# Results for crystals of space group R-3m that contain molybdenum: lattice parameter a and density

For 6 crystals of space group R-3m that contain molybdenum, the lattice parameter a and density were calculated with SCAN, using VASP. The values are collected below. Mean atomic masses are given for comparison. They follow from the formula and are not an output of the calculations.

| crystal | a (Å) | mean atomic mass (u) | density (g/cm³) |
|---|---|---|---|
| W4Mo | 4.4406 | 166.26 | 17.8 |
| ZrMoSi2 | 3.6569 | 60.84 | 5.9 |
| Zr2Mo3N5 | 3.1570 | 54.03 | 8.3 |
| Zr3Mo2N5 | 3.1974 | 53.56 | 7.9 |
| Zr2TiMo2N5 | 3.1260 | 49.23 | 7.6 |
| VMoC2 | 3.0044 | 42.73 | 7.4 |

The lattice parameter a ranges from 3.0044 Å for VMoC2 up to 4.4406 Å for W4Mo. Crystals with a higher mean atomic mass mostly have a larger lattice parameter a as well, though not in every case. Zr2Mo3N5 and Zr3Mo2N5 go the other way. Although the mean atomic mass of Zr2Mo3N5 is higher (54.03 u versus 53.56 u), its lattice parameter a of 3.1570 Å is smaller than the 3.1974 Å found for Zr3Mo2N5. Split by whether they contain nitrogen, the crystals give mean lattice parameters a of 3.1601 Å (the 3 that do) and 3.7006 Å (the rest).